### Ionisation energy, minimum direct gap and electron affinity for a set of films that contain tin

The table below lists the ionisation energy, minimum direct gap and electron affinity of 17 films that contain tin, all calculated with r2SCAN+rVV10 in VASP 6.6.1. The atomic positions and cell shapes had already been relaxed with r2SCAN before the present calculations.

| crystal | crystal structure | film | ionisation energy (eV) | minimum direct gap (eV) | electron affinity (eV) |
|---|---|---|---|---|---|
| SnO2(001) | Fd-3m | 8.9 Å | 6.536 | 1.6 | 4.955 |
| Si2GeSnC2(010) | Cm | 6.9 Å | 4.936 | 0.6 | 4.582 |
| SiSn(11-20) | wurtzite | 4.2 Å, H-capped | 5.596 | 3.2 | 2.646 |
| GeSnTeSe(11-20) | R3m | 8.4 Å | 4.976 | 1.1 | 4.045 |
| HfSnO4(001) | P2_1/c | 10.7 Å | 6.992 | 3.0 | 3.996 |
| SnSiO4(010) | Cmmm | 12.9 Å | 7.582 | 2.2 | 5.436 |
| Cs2SnCl6(111) | Fm-3m | 17.9 Å | 7.117 | 3.3 | 3.834 |
| Sn4PbSe5(100) | I4/mmm | 8.5 Å | 4.650 | 1.0 | 3.686 |
| Ge3Sn(11-20) | R3m | 4.2 Å, H-capped | 5.035 | 2.2 | 3.095 |
| SnPb2Se3(100) | I4/mmm | 8.6 Å | 4.743 | 1.1 | 3.684 |
| GeSnN2(010) | Ima2 | 11.5 Å | 4.539 | 1.3 | 3.738 |
| BaAg2SnS4(010) | I222 | 3.6 Å | 6.041 | 2.4 | 3.674 |
| GeSnSeS(11-20) | R3m | 4.0 Å | 5.037 | 1.7 | 3.713 |
| BeSnAs2(110) | I-42d | 15.8 Å | 5.142 | 0.9 | 4.570 |
| Si5Sn(010) | Imm2 | 5.9 Å, H-capped | 4.468 | 1.3 | 3.153 |
| SiGeSn(11-20) | P3m1 | 4.2 Å, H-capped | 5.085 | 2.2 | 2.929 |
| Ge2Sn(100) | C2/m | 18.9 Å, H-capped | 4.350 | 0.3 | 4.138 |

On the whole, the minimum direct gap is larger where the ionisation energy is higher. An exception is found in BeSnAs2(110) and GeSnN2(010), where the crystal with the higher ionisation energy, BeSnAs2(110) (5.142 eV against 4.539 eV), has the smaller minimum direct gap, 0.9 eV against 1.3 eV. BeSnAs2(110) and SiGeSn(11-20) have nearly the same ionisation energy (5.142 eV and 5.085 eV), but clearly different values of minimum direct gap, 0.9 eV and 2.2 eV.